For 17 crystals of space group P4/mmm, the minimum optical phonon frequency, Young's modulus and elastic constant C13 were computed at the PET-OMAD-S level with UPET. The results are collected in the table.

```
crystal     min. optical phonon at Γ (cm⁻¹)  Young's modulus (GPa)  C13 (GPa)
CaMg2SbN                               52.6                    137       26.5
Cs2InAgI6                             -28.5                     24       10.9
AlMoN2                                144.0                    271      201.8
La6MgSi                                27.4                     36       28.5
TiAl2Ru3                              119.2                    260      136.3
SrHf2W2S6                             -78.0                    114       51.4
SbSe3                                  42.4                     63       37.4
Hf2W2PbS6                             -71.3                    123       55.0
Al3Cu2Ir                              104.1                    136      132.8
ZrHfCN                                179.8                    394       91.0
La6MgAl                                16.3                     35       25.6
LuInN2                                113.7                    277       64.2
Ti2TaAl5                              134.1                    182       69.8
Cs2CuSbBr6                            -60.4                     31       17.1
Y6InPbC2                               70.0                    155       28.6
NaLiSc2Se4                             52.9                     94       22.7
IrRu                                  163.4                    614      200.2
```

The highest minimum optical phonon frequency in the table is found for ZrHfCN (179.8 cm⁻¹), the lowest for SrHf2W2S6 (-78.0 cm⁻¹). Where the Young's modulus is higher, the minimum optical phonon frequency is, as a rule, higher too. This tendency is not followed by SrHf2W2S6 and La6MgAl. Although SrHf2W2S6 has the higher Young's modulus (114 GPa against 35 GPa), its minimum optical phonon frequency is lower (-78.0 cm⁻¹ against 16.3 cm⁻¹). Also inconsistent with the tendency are the values for Hf2W2PbS6 and La6MgSi. The minimum optical phonon frequency of Hf2W2PbS6 is lower (-71.3 cm⁻¹ against 27.4 cm⁻¹), even though Hf2W2PbS6 has the higher Young's modulus (123 GPa against 36 GPa). When the 4 crystals that contain nitrogen are taken separately, their mean minimum optical phonon frequency is 122.5 cm⁻¹, against 37.8 cm⁻¹ for all others.

Negative numbers in the phonon frequency table are to be understood as imaginary frequencies, which mark the structure as unstable in this form.